### Volume per atom and formation energy of crystals that contain aluminium

Below are the volume per atom and formation energy of 9 crystals that contain aluminium. We calculated them with LDA, using VASP. Bear in mind that the mean atomic mass is not a computed value. The formula fixes it.

| crystal | volume per atom (Å³) | mean atomic mass (u) | formation energy (eV/atom) |
|---|---|---|---|
| Al2CdS4 (I-4) | 21.4 | 42.1 | -1.06 |
| Al2InAsN2 (I-4m2) | 15.3 | 45.3 | -0.55 |
| ScAl3 (Cu3Au type) | 16.4 | 31.5 | -0.50 |
| Al3Ga3Sb5As (P3m1) | 27.4 | 81.2 | -0.14 |
| Al2InBAs4 (R3m) | 21.4 | 59.9 | -0.08 |
| LiAlPbP2 (Pmmm) | 22.6 | 60.6 | -0.04 |
| TaAl5Si2C4 (P-3m1) | 11.9 | 35.0 | -0.02 |
| AlGa4Bi3P2 (R3m) | 26.1 | 99.5 | -0.01 |
| Mg4Al3In (R-3m) | 19.6 | 36.6 | 0.00 |

Of all the crystals here, Mg4Al3In has the highest formation energy: 0.00 eV/atom. At the other end sits Al2CdS4, with -1.06 eV/atom. There is no clear link between formation energy and mean atomic mass in this table. Volumes from LDA tend to be a little too small. So the densities are a little too high.